We computed mean nearest-neighbour distance and Poisson's ratio with PET-MAD-S 1.6+D3(BJ) in UPET for 18 crystals that contain sulfur, and the table gives the results. The mean atomic mass in the table is not a calculated result: it follows directly from the chemical formula.

<table>
<tr><th>crystal</th><th>mean atomic mass (u)</th><th>mean nearest-neighbour distance (Å)</th><th>Poisson's ratio</th></tr>
<tr><td>CaS (rock salt)</td><td>36.1</td><td>2.8354</td><td>0.2216</td></tr>
<tr><td>ZrHfSi2S2 (Imma)</td><td>65.0</td><td>2.5892</td><td>0.2249</td></tr>
<tr><td>Na4SeS (Pmmn)</td><td>33.8</td><td>2.8117</td><td>0.2358</td></tr>
<tr><td>Al2SeS (P-6m2)</td><td>41.2</td><td>2.3777</td><td>0.2592</td></tr>
<tr><td>Li2NbAgS4 (P-42m)</td><td>42.9</td><td>2.3737</td><td>0.2630</td></tr>
<tr><td>ScInS2 (R-3m)</td><td>56.0</td><td>2.7262</td><td>0.2676</td></tr>
<tr><td>GaIn3Se3S (P3m1)</td><td>85.4</td><td>2.5705</td><td>0.2684</td></tr>
<tr><td>In4Te2SeS (Cm)</td><td>103.2</td><td>2.6998</td><td>0.2734</td></tr>
<tr><td>Bi6Te3Se4S2 (C2/m)</td><td>134.4</td><td>2.8699</td><td>0.2752</td></tr>
<tr><td>Ga2HgS4 (Aem2)</td><td>66.9</td><td>2.2979</td><td>0.2771</td></tr>
<tr><td>In2SeS (P-3m1)</td><td>85.2</td><td>2.5826</td><td>0.2818</td></tr>
<tr><td>Zn7Se2S5 (I-4m2)</td><td>55.4</td><td>2.3444</td><td>0.3052</td></tr>
<tr><td>Ga2HgS4 (Ama2)</td><td>66.9</td><td>2.3049</td><td>0.3065</td></tr>
<tr><td>NbIrS (Pmn2_1)</td><td>105.7</td><td>2.4302</td><td>0.3217</td></tr>
<tr><td>Cd6Te4SeS (C222)</td><td>108.0</td><td>2.6995</td><td>0.3647</td></tr>
<tr><td>Cd2TeS (P3m1)</td><td>96.1</td><td>2.6061</td><td>0.3664</td></tr>
<tr><td>Cd4Hg2TeS5 (P3m1)</td><td>94.9</td><td>2.5541</td><td>0.3894</td></tr>
<tr><td>Cd3Hg2Se2S3 (R3m)</td><td>99.3</td><td>2.5613</td><td>0.3917</td></tr>
</table>

At one end of the Poisson's ratio range we find Cd3Hg2Se2S3 with 0.3917, and at the other end CaS with 0.2216. There is a clear tendency in the table for a higher Poisson's ratio to come with a higher mean atomic mass. Look at Cd4Hg2TeS5 and Bi6Te3Se4S2 to see that the rule is not strict: Cd4Hg2TeS5 has a higher Poisson's ratio (0.3894 against 0.2752), but a lower mean atomic mass (94.9 u against 134.4 u).

These calculations say nothing about whether every crystal here can actually be made. Some are known only on paper.